Calculated Debye temperature, formation energy and mean nearest-neighbour distance of crystals that contain bismuth

This table gives 14 crystals that contain bismuth and their Debye temperature, formation energy and mean nearest-neighbour distance. All values come from MACE-MPA-0 calculations run in MACE 0.3.16.

| crystal | structure | elastic Debye temperature (K) | formation energy (eV/atom) | mean nearest-neighbour distance (Å) |
|---|---|---|---|---|
| MnPtBi | P4_2/mmc | 175.4 | -0.06 | 2.7881 |
| Ni6Sn2BiSb | Pmm2 | 291.3 | -0.10 | 2.5203 |
| Ba2ZnBiAs | Ima2 | 159.8 | -0.81 | 2.9848 |
| CsBi2 | cubic Laves | 121.1 | -0.29 | 3.6633 |
| Cu2SnBi | P-6m2 | 184.7 | 0.05 | 2.6558 |
| Ba2BiAsO6 | Fm-3m | 383.1 | -2.07 | 2.1594 |
| KHf2BiO6 | C2/m | 299.2 | -2.73 | 2.0996 |
| La4BiSbO4 | P4/mmm | 245.7 | -2.83 | 2.6257 |
| InCuSnBi | P3m1 | 127.7 | 0.06 | 2.8192 |
| NbBiO4 | Cmmm | 394.5 | -2.12 | 2.0703 |
| Co3Bi2P2 | C2/m | 230.8 | -0.08 | 2.3399 |
| ZnNiBi2 | P-3m1 | 196.5 | -0.03 | 2.7000 |
| La4BiSbO4 | P4/nmm | 245.7 | -2.83 | 2.6259 |
| Al12BiSb4AsP6 | Cm | 324.1 | -0.33 | 2.4465 |

The Debye temperature ranges from 121.1 K for CsBi2 to 394.5 K for NbBiO4. The table shows a tendency. The higher the Debye temperature, the smaller the mean nearest-neighbour distance, in most cases. The tendency does not hold for Ni6Sn2BiSb and Co3Bi2P2. The Debye temperature of Ni6Sn2BiSb is higher: 291.3 K against 230.8 K. But its mean nearest-neighbour distance is larger: 2.5203 Å against 2.3399 Å. The table holds 5 crystals that contain oxygen. The mean Debye temperature is 313.6 K for these and 201.3 K for the rest.